Computed effective electron mass, volume per atom, effective hole mass and minimum direct gap of crystals that contain tellurium

Listed below are 19 crystals that contain tellurium together with their effective electron mass, volume per atom, effective hole mass and minimum direct gap. The values come from r2SCAN calculations performed in the unnamed code.

```
crystal              electron mass (mₑ)  volume per atom (Å³)  hole mass (mₑ)  minimum direct gap (eV)
AlAgHg2Te4 (I-42m)                0.052                 33.05             0.2                     0.51
Cd6Te3SeS2 (P31m)                 0.108                 30.71             0.3                     0.55
Zn2Cd2Te3Se (P3m1)                0.110                 30.32             0.3                     0.65
Zn5Hg2Te6Se (Imm2)                0.078                 29.41             0.4                     0.82
Mg2Cd2TeS3 (P3m1)                 0.201                 26.33             0.4                     0.84
Mg2CdHgTe4 (P3m1)                 0.105                 34.62             0.2                     0.96
MgCd3Te2Se2 (P3m1)                0.130                 31.61             0.3                     0.99
Zn2TeSe (P3m1)                    0.131                 25.65             0.3                     1.01
Zn2PbTe2Se (Cm)                   0.441                 30.81             0.5                     1.22
Zn2CdTe2Se (Cm)                   0.106                 28.50             0.2                     1.23
Zn5Cd2Te7 (R3m)                   0.108                 30.42             0.3                     1.35
MgCd4Te5 (R3m)                    0.112                 34.96             0.3                     1.39
Cd2Pb3Te3Se2 (Cm)                 0.656                 36.80             0.6                     1.46
Bi4TeSO4 (Cmmm)                   0.179                 19.15             0.5                     1.47
Zn4CdTe4Se (Imm2)                 0.108                 28.56             0.3                     1.53
MgZn2CdTe4 (P-4m2)                0.131                 31.47             0.3                     1.71
Mg2Zn2CdTe5 (I-4m2)               0.151                 31.93             0.4                     1.89
Mg4Te3S (Cm)                      0.285                 30.66             0.6                     2.47
Te6Br2O11 (Cmcm)                  0.924                 17.21             1.1                     3.03
```

The volumes per atom and effective hole masses listed here do not follow each other in any evident way. A mean volume per atom of 31.35 Å³ is found for the 12 crystals that contain cadmium, against 26.56 Å³ for all other entries. Among the crystals listed, Cd2Pb3Te3Se2 has the largest volume per atom, at 36.80 Å³, while Te6Br2O11 has the smallest, at 17.21 Å³.